### Change in volume per atom and distance to the site's neighbours of point defects in crystals that contain nitrogen

The change in volume per atom and distance to the site's neighbours of 10 point defects in crystals that contain nitrogen follow. They were calculated with the unnamed code, using PBEsol.

```
crystal       crystal structure                      defect  change in volume (%)  mean distance to neighbours (Å)
Zr2SN2                 P6_3/mmc                      25% As                 1.671                             3.12
In5As2P2N                   R3m                      25% Se                 2.573                             2.71
TiMo3N4                   P-6m2  Bi-doped, cell of 32 atoms                 3.877                             2.41
Nb2WCN2                    Amm2  Sb-doped, cell of 30 atoms                 1.595                             2.39
WN                      WC type                     12.5% F                 3.596                             2.35
ScGaN2                     R-3m                      25% Ca                 2.903                             2.29
MoN                      P6_3mc                    12.5% Ir                 1.149                             2.24
Zr2HfTi2NbN6               Amm2  Sn-doped, cell of 24 atoms                 0.743                             2.18
InAuGe2N4                   I-4  Mg-doped, cell of 32 atoms                -0.614                             2.15
KCSN                       Pbcm   O-doped, cell of 32 atoms                -0.094                             1.23
```

The distance to the site's neighbours is largest for Zr2SN2 with 25% As, 3.12 Å, and smallest for O-doped KCSN, 1.23 Å. As a rule, the change in volume per atom is larger where the distance to the site's neighbours is larger. The rule is not strict. Not every pair fits. For Zr2SN2 with 25% As the distance to the site's neighbours is 3.12 Å and the change in volume per atom is 1.671 %. For WN with 12.5% F they are 2.35 Å and 3.596 %. The change in volume per atom of Zr2SN2 with 25% As is smaller, although its distance to the site's neighbours is larger. The distance to the site's neighbours is almost equal for Sb-doped Nb2WCN2 (2.39 Å) and WN with 12.5% F (2.35 Å). The change in volume per atom is not: 1.595 % against 3.596 %.